Using VASP with PBE, the density of states at the Fermi level, lattice parameter a and density were calculated for 6 crystals of the CdI2 type, and the results are collected in the table below.

```
crystal  DOS at the Fermi level (states/eV per atom)  a (Å)  density (g/cm³)
Ag2F                                           0.127   3.04            8.405
NbCo2                                          1.137   2.70            8.546
VCo2                                           1.490   2.54            8.134
MnCo2                                          1.664   2.44            9.220
Ag2Cl                                          0.176   3.37            6.974
Ag2O                                           0.692   3.20            8.741
```

The lattice parameter a and the density of states at the Fermi level tend to move in opposite directions, so a larger lattice parameter a usually comes with a lower density of states at the Fermi level. Ag2Cl departs from this tendency: its lattice parameter a is larger than that of Ag2F (3.37 Å against 3.04 Å), yet its density of states at the Fermi level is higher (0.176 states/eV per atom against 0.127 states/eV per atom). The 3 crystals that contain cobalt have a mean lattice parameter a of 2.56 Å, while the others have a mean lattice parameter a of 3.20 Å. Looking at the lattice parameter a, the two ends of the range are Ag2Cl with 3.37 Å and MnCo2 with 2.44 Å.